Table of density and volume per atom for crystals of space group R32

The table below lists the density and volume per atom of 13 crystals of space group R32, calculated with PBE in the unnamed plane-wave code. Values of the mean atomic mass come from the chemical formula alone and are not outputs of the calculations.

```
crystal  density (g/cm³)  mean atomic mass (u)  volume per atom (Å³)
SiO2                 2.0                    20                 16.37
Al2O3                3.7                    20                  9.20
Mg3O2                1.4                    21                 24.22
P                    2.8                    31                 18.23
Si5Ge2               2.9                    41                 23.34
Ti2WN3               9.0                    54                  9.85
Y                    3.8                    89                 38.36
CsPbCl3              3.9                    89                 37.75
Nb                   7.3                    93                 21.24
Ba2B                 4.7                    95                 33.84
ScNbTe3              5.5                   104                 31.40
In                   6.3                   115                 30.04
Bi4Te                7.6                   193                 42.36
```

A higher mean atomic mass tends to go with a higher density, although the relation is not strict. Against this tendency, the density of Ba2B is lower than that of Ti2WN3, 4.7 g/cm³ as opposed to 9.0 g/cm³, even though Ba2B has the higher mean atomic mass of the two (95 u as opposed to 54 u). Between the two, Ba2B has the heavier atoms yet the lower density. The reason is the space they fill: 33.84 Å³ per atom for Ba2B and 9.85 Å³ for Ti2WN3. The 3 crystals that contain oxygen have a mean density of 2.4 g/cm³, compared with 5.4 g/cm³ for the rest. Of the crystals listed, Ti2WN3 has the highest density, at 9.0 g/cm³, and Mg3O2 has the lowest, at 1.4 g/cm³.